# Silicon vacancies and their density of states near the Fermi level, defect formation energy and maximum shift of a host atom

The table below gives the density of states near the Fermi level, defect formation energy and maximum shift of a host atom of 16 silicon vacancies. All values come from PBEsol calculations carried out in VASP.

| crystal | crystal structure | defect | DOS within 0.4 eV of the Fermi level (states/eV per atom) | defect formation energy (eV) | max. shift of a host atom (Å) |
|---|---|---|---|---|---|
| CoNiSi4 | R-3m | Si vacancy (10-fold site), cell of 23 atoms | 0.300 | 2.48 | 0.02 |
| HfTaSi2 | R-3m | Si vacancy, cell of 27 atoms | 0.421 | 1.80 | 0.05 |
| WMo3Si8 | C2/m | Si vacancy (site 4 of 4), cell of 35 atoms | 0.334 | 3.19 | 0.10 |
| Co3NiSi8 | Pmmm | Si vacancy (next to 2 Co and 2 Ni), cell of 23 atoms | 0.355 | 2.42 | 0.11 |
| NbWMoSi6 | Fmm2 | Si vacancy (next to 3 Mo, 1 Nb, 5 Si and 1 W), cell of 26 atoms | 0.383 | 3.26 | 0.12 |
| TaNiSi | half-Heusler | Si vacancy, cell of 23 atoms | 0.463 | 2.16 | 0.12 |
| W3MoSi8 | P2/m | Si vacancy (site 3 of 4), cell of 23 atoms | 0.364 | 3.04 | 0.12 |
| ZrHf2TiSi8 | C222 | Si vacancy (next to 2 Hf, 9 Si, 1 Ti and 2 Zr), cell of 23 atoms | 0.441 | 2.61 | 0.13 |
| Ti2SiGe | P-6m2 | Si vacancy, cell of 35 atoms | 0.683 | 2.71 | 0.21 |
| FePdSi4 | R-3m | Si vacancy (7-fold site), cell of 23 atoms | 0.470 | 1.51 | 0.22 |
| ZrSi2 | Cmcm | Si vacancy (next to 2 Si and 6 Zr), cell of 29 atoms | 0.261 | 1.45 | 0.24 |
| Si5GeC4 | Cm | Si vacancy (site 3 of 5), cell of 29 atoms | 0.209 | 4.97 | 0.36 |
| HfTi2NbSi8 | Pm | Si vacancy (site 1 of 8), cell of 23 atoms | 0.280 | 0.78 | 0.37 |
| MoSiC2 | P-4m2 | Si vacancy, cell of 31 atoms | 0.542 | 2.19 | 0.39 |
| TaSiC2 | R3m | Si vacancy, cell of 27 atoms | 0.279 | 3.83 | 0.39 |
| Si6GeC3 | Cm | Si vacancy (site 6 of 6), cell of 29 atoms | 0.179 | 1.30 | 0.42 |

For the defect formation energy, the Si vacancy in Si5GeC4 marks the upper end of the table at 4.97 eV, and the Si vacancy in HfTi2NbSi8 marks the lower end at 0.78 eV. The maximum shift of a host atom does not follow the defect formation energy in any evident way here. If we separate the 3 crystals that contain hafnium from the rest, their mean defect formation energy is 1.73 eV, against 2.65 eV for the remainder. Each defect is neutral, and its energy counts atoms as exchanged with the pure elements.